In this example, 17 magnesium-doped crystals are compared. Their change in volume per atom and distance to the site's neighbours were calculated with PET-MAD-S 1.6, using UPET 0.3.1.

| crystal | crystal structure | defect | change in volume (%) | mean distance to neighbours (Å) |
|---|---|---|---|---|
| GeSb2Te4 | R-3m | Mg-doped, cell of 28 atoms | -0.1 | 3.0109 |
| Si3Ge2 | Imm2 | Mg-doped, cell of 30 atoms | 2.1 | 2.5579 |
| CdSe | rock salt | Mg-doped, cell of 54 atoms | -0.4 | 2.7843 |
| InSb | zinc blende | Mg-doped, cell of 32 atoms | -0.3 | 2.7917 |
| AlNi | CsCl type | Mg-doped, cell of 32 atoms | 0.8 | 2.5392 |
| Zn2CdSe3 | P6_3mc | Mg-doped, cell of 36 atoms | 0.8 | 2.5724 |
| YInN2 | P4/mmm | Mg-doped, cell of 32 atoms | -0.8 | 2.3968 |
| Ru | hcp | Mg-doped, cell of 36 atoms | 0.4 | 2.7098 |
| NiSi2 | fluorite | Mg-doped, cell of 48 atoms | 0.7 | 2.4492 |
| Si2GeC | R3m | Mg-doped, cell of 28 atoms | -2.5 | 2.5615 |
| TiBe12 | I4/mmm | Mg-doped, cell of 52 atoms | 0.9 | 2.7151 |
| Cu2ZnSnS4 | I-4 | Mg-doped, cell of 32 atoms | 0.9 | 2.4324 |
| AlGaIn4Sb6 | Pm | Mg-doped, cell of 24 atoms | -0.4 | 2.7741 |
| InCuO2 | R-3m | Mg-doped, cell of 28 atoms | 0.9 | 1.9062 |
| CaHgBi | half-Heusler | Mg-doped, cell of 24 atoms | 0.7 | 3.1431 |
| Al2AsP | R3m | Mg-doped, cell of 28 atoms | 1.2 | 2.5288 |
| NaCNO | R3m | Mg-doped, cell of 32 atoms | -2.7 | 2.1603 |

No clear relation between distance to the site's neighbours and change in volume per atom can be seen in this table. If Mg-doped Si3Ge2 is compared with Mg-doped Si2GeC, almost equal values of distance to the site's neighbours are found, 2.5579 Å and 2.5615 Å. The change in volume per atom is clearly different, though: 2.1 % and -2.5 %. The change in volume per atom ranges from -2.7 % for Mg-doped NaCNO to 2.1 % for Mg-doped Si3Ge2.